**Calculated maximum zone-centre phonon frequency without LO shift and Debye temperature for crystals of four elements**

Using VASP with PBEsol, we calculated the maximum zone-centre phonon frequency without LO shift and Debye temperature of 13 crystals of four elements. The table summarises these values.

<table>
<tr><th>crystal</th><th>structure</th><th>max. phonon at Γ, no LO shift (cm⁻¹)</th><th>elastic Debye temperature (K)</th></tr>
<tr><td>AlTlAsP</td><td>P3m1</td><td>371.03</td><td>259.1</td></tr>
<tr><td>ScCuTeS</td><td>Pmm2</td><td>399.85</td><td>317.1</td></tr>
<tr><td>Zn2HgTe2Se</td><td>I-4m2</td><td>191.04</td><td>194.0</td></tr>
<tr><td>Li2NbBiO6</td><td>R3</td><td>714.41</td><td>326.6</td></tr>
<tr><td>GaInCdS4</td><td>P222</td><td>334.20</td><td>249.0</td></tr>
<tr><td>LuZnAgP2</td><td>P3m1</td><td>306.93</td><td>311.5</td></tr>
<tr><td>Sr2TiSnO6</td><td>Fm-3m</td><td>819.33</td><td>590.5</td></tr>
<tr><td>SrCaAsCl</td><td>Pmmm</td><td>229.45</td><td>299.6</td></tr>
<tr><td>GaIn2As2P</td><td>Cm</td><td>339.54</td><td>283.2</td></tr>
<tr><td>MgHg3Se2S2</td><td>R3m</td><td>299.45</td><td>169.0</td></tr>
<tr><td>Zn2AlAgTe4</td><td>I-42m</td><td>309.50</td><td>209.3</td></tr>
<tr><td>Al3SbAsP</td><td>Imm2</td><td>399.54</td><td>367.7</td></tr>
<tr><td>Cs2InAgCl6</td><td>Fm-3m</td><td>276.07</td><td>187.7</td></tr>
</table>

The highest maximum zone-centre phonon frequency without LO shift in the table belongs to Sr2TiSnO6 (819.33 cm⁻¹). The lowest maximum zone-centre phonon frequency without LO shift belongs to Zn2HgTe2Se (191.04 cm⁻¹). Crystals with a higher maximum zone-centre phonon frequency without LO shift mostly have a higher Debye temperature as well, although this is a tendency rather than a strict rule.

Not every pair follows this. Although Zn2AlAgTe4 has a higher maximum zone-centre phonon frequency without LO shift than SrCaAsCl (309.50 cm⁻¹ against 229.45 cm⁻¹), its Debye temperature is lower (209.3 K against 299.6 K). We see the same kind of departure when comparing AlTlAsP with LuZnAgP2. Here AlTlAsP has the higher maximum zone-centre phonon frequency without LO shift, 371.03 cm⁻¹ as opposed to 306.93 cm⁻¹, and yet its Debye temperature (259.1 K) is lower than that of LuZnAgP2 (311.5 K).